# The band gap, volume per atom and density of crystals that contain oxygen

For 18 crystals that contain oxygen we have calculated the band gap, volume per atom and density with LAK, using VASP, and the results are collected in the following table. One column stands apart: the mean atomic mass is fixed by the formula and is not a result of the calculations.

| crystal | structure | band gap (eV) | mean atomic mass (u) | volume per atom (Å³) | density (g/cm³) |
|---|---|---|---|---|---|
| AlHO2 | Pa-3 | 6.7 | 15.00 | 6.8 | 3.666 |
| SiO2 | rutile | 6.7 | 20.03 | 7.8 | 4.241 |
| TiSiO4 | Cmmm | 1.6 | 23.32 | 9.2 | 4.188 |
| ScAl2GaO6 | P-3m1 | 4.3 | 26.46 | 10.1 | 4.346 |
| ZrO2 | P4_2/nmc | 4.7 | 41.07 | 11.7 | 5.840 |
| Sr2ZrFeO6 | Fm-3m | 0.0 | 41.83 | 12.5 | 5.535 |
| Y2O3 | P6/mmm | 2.2 | 45.16 | 19.0 | 3.952 |
| W3MoO12 | P4/mmm | 0.6 | 52.47 | 13.9 | 6.258 |
| PbSb2O6 | P-31m | 2.9 | 60.75 | 15.0 | 6.733 |
| BaZr2PbO6 | P4/mmm | 3.8 | 62.30 | 15.0 | 6.878 |
| BaZr2PbO6 | Pmm2 | 4.0 | 62.30 | 15.2 | 6.813 |
| MgPbO2 | P4/nmm | 2.2 | 65.88 | 19.0 | 5.772 |
| K3AuO | Pm-3m | 0.7 | 66.05 | 28.9 | 3.799 |
| Zr2SnPb3O9 | Cm | 3.6 | 71.12 | 14.8 | 7.965 |
| AlPb2BiO6 | P4/mmm | 0.0 | 74.64 | 13.4 | 9.276 |
| IrO2 | rutile | 0.0 | 74.74 | 11.1 | 11.228 |
| Ba3SnO | Pm-3m | 0.0 | 109.34 | 34.0 | 5.335 |
| Ba2SrPbO | P4/mmm | 0.0 | 117.10 | 33.3 | 5.836 |

ZrO2 and Sr2ZrFeO6 have nearly the same mean atomic mass, 41.07 u and 41.83 u, but clearly different band gap: 4.7 eV for ZrO2 and 0.0 eV for Sr2ZrFeO6. The band gap tends to run against the mean atomic mass. Crystals whose mean atomic mass is higher mostly show a smaller band gap, though not in every case. The tendency does not hold for Zr2SnPb3O9 and Sr2ZrFeO6. Here the crystal with the higher mean atomic mass, Zr2SnPb3O9 (71.12 u against 41.83 u), has the larger band gap: 3.6 eV against 0.0 eV. Another departure concerns BaZr2PbO6 (Pmm2) and TiSiO4. Although BaZr2PbO6 (Pmm2) has the higher mean atomic mass of the two, 62.30 u as opposed to 23.32 u, it shows the larger band gap: 4.0 eV against 1.6 eV for TiSiO4.